**Computed maximum shift of a host atom, density of states near the Fermi level and outward shift of the neighbours for point defects in crystals that contain tantalum**

We calculated the maximum shift of a host atom, density of states near the Fermi level and outward shift of the neighbours of 14 point defects in crystals that contain tantalum using PBEsol as implemented in VASP, and the results are collected in the following table.

| crystal | crystal structure | defect | max. shift of a host atom (Å) | DOS within 0.4 eV of the Fermi level (states/eV per atom) | mean outward shift of neighbours (Å) |
|---|---|---|---|---|---|
| TaVN2 | P-6 | V vacancy (site 3 of 3), cell of 35 atoms | 0.105 | 0.26 | 0.087 |
| TaPbS2 | P6_3/mmc | Ta-on-Pb antisite, cell of 32 atoms | 0.338 | 0.44 | -0.338 |
| Ti2TaWN2 | P4mm | W-on-Ti antisite (site 1 of 2), cell of 24 atoms | 0.055 | 0.69 | 0.055 |
| Ta6O | C2/m | O vacancy, cell of 27 atoms | 0.292 | 0.76 | -0.069 |
| TiTa2NbAl12 | Pmmm | Al-on-Ta antisite, cell of 32 atoms | 0.045 | 0.30 | 0.024 |
| BaTaO3 | cubic perovskite | Ba vacancy, cell of 34 atoms | 0.051 | 0.21 | 0.048 |
| Ta3Ag | Pm-3n | Ag vacancy, cell of 31 atoms | 0.103 | 1.07 | -0.091 |
| HfTa4C5 | C2/m | C vacancy (next to 6 Ta), cell of 29 atoms | 0.095 | 0.30 | 0.085 |
| TaReTe2S2 | Imm2 | S-on-Re antisite, cell of 24 atoms | 0.287 | 0.40 | -0.142 |
| TaNb2CN2 | P3m1 | Ta vacancy, cell of 23 atoms | 0.131 | 0.33 | 0.112 |
| HfTa2C3 | P-3m1 | Ta vacancy (site 1 of 3), cell of 47 atoms | 0.077 | 0.28 | 0.053 |
| TiTa2C3 | I4/mmm | C vacancy (next to 5 Ta and 1 Ti), cell of 29 atoms | 0.087 | 0.31 | 0.079 |
| TiTa2NbC4 | R3m | Ti-on-Ta antisite (site 2 of 2), cell of 32 atoms | 0.018 | 0.33 | -0.017 |
| TaNi5 | F-43m | Ni-on-Ta antisite, cell of 24 atoms | 0.036 | 1.26 | 0.004 |

In this set of crystals, knowing the maximum shift of a host atom gives little indication of the density of states near the Fermi level. Of all entries, the Ta-on-Pb antisite in TaPbS2 shows the largest maximum shift of a host atom, 0.338 Å, and the Ti-on-Ta antisite in TiTa2NbC4 the smallest, 0.018 Å. The V vacancy in TaVN2 and the Ag vacancy in Ta3Ag are almost equal in maximum shift of a host atom, at 0.105 Å and 0.103 Å, but their densities of states near the Fermi level of 0.26 states/eV per atom and 1.07 states/eV per atom are clearly distinct.